**Computed band gap, effective electron mass and volume per atom of crystals of space group Pmc2_1**

Here you will find calculated values of the band gap, effective electron mass and volume per atom for 10 crystals of space group Pmc2_1. The calculations were done with LDA in VASP.

```
crystal    band gap (eV)  electron mass (mₑ)  volume per atom (Å³)
SiGeSn2N4           0.56                 0.3                  12.9
GaInN2              0.63                 0.1                  13.0
LiGe3P3             0.63                 0.4                  19.2
CsGe3P3             0.64                 0.4                  26.0
NaGe3P3             0.91                 0.4                  21.4
SrPbO2              1.06                 0.3                  16.7
AlInP2              1.37                 0.3                  22.3
LaAgI4              1.74                 0.9                  37.0
Cs2GePbI6           2.01                 0.5                  39.3
LiLaI4              2.13                 1.7                  35.7
```

The band gap ranges from 0.56 eV for SiGeSn2N4 to 2.13 eV for LiLaI4. Crystals with a larger band gap mostly have a larger volume per atom as well, though not in every case. SrPbO2 and CsGe3P3 go against this tendency. The band gap of SrPbO2 (1.06 eV) is larger than that of CsGe3P3 (0.64 eV), yet its volume per atom (16.7 Å³) is smaller than the volume per atom of CsGe3P3 (26.0 Å³). The band gaps from LDA usually come out smaller than measured band gaps.